This table holds the maximum shift of a host atom, defect formation energy and outward shift of the neighbours of 9 point defects in crystals that contain lead. The numbers come from PBEsol calculations run in VASP.

| crystal | crystal structure | defect | max. shift of a host atom (Å) | defect formation energy (eV) | mean outward shift of neighbours (Å) |
|---|---|---|---|---|---|
| SrYPb6 | Fm-3m | Sr-on-Y antisite, cell of 32 atoms | 0.06 | -0.3 | 0.064 |
| Li2MgPb | P6_3/mmc | Li-on-Pb antisite, cell of 24 atoms | 0.11 | 1.8 | 0.017 |
| CdPb3Te2Se2 | R-3m | Te-on-Se antisite, cell of 32 atoms | 0.11 | 0.4 | 0.092 |
| CaPdPb | P-62m | Pd vacancy (next to 3 Ca and 6 Pb), cell of 26 atoms | 0.18 | 1.2 | -0.045 |
| Sn2PbTe2Se | P3m1 | Sn vacancy (next to 6 Te), cell of 23 atoms | 0.23 | 1.1 | -0.071 |
| Pb2SeS | P4/mmm | Se-on-Pb antisite (next to 2 S and 4 Se), cell of 32 atoms | 0.29 | 2.5 | -0.036 |
| BaZr2PbO6 | Amm2 | O vacancy (3-fold site), cell of 29 atoms | 0.34 | 5.1 | 0.006 |
| ScNbPb2O6 | Amm2 | O vacancy (next to 1 Nb), cell of 29 atoms | 0.44 | 5.2 | 0.332 |
| Si5PbC6 | Cm | C vacancy (site 2 of 6), cell of 23 atoms | 0.48 | 1.6 | 0.374 |

The maximum shift of a host atom spans from 0.06 Å for the Sr-on-Y antisite in SrYPb6 to 0.48 Å for the C vacancy in Si5PbC6. Compare the maximum shift of a host atom and defect formation energy columns. Mostly, where the maximum shift of a host atom is larger, the defect formation energy is higher too. Take the Sn vacancy in Sn2PbTe2Se and the Li-on-Pb antisite in Li2MgPb. The maximum shift of a host atom of the Sn vacancy in Sn2PbTe2Se is larger (0.23 Å vs. 0.11 Å), but its defect formation energy is lower (1.1 eV vs. 1.8 eV). This goes against the trend.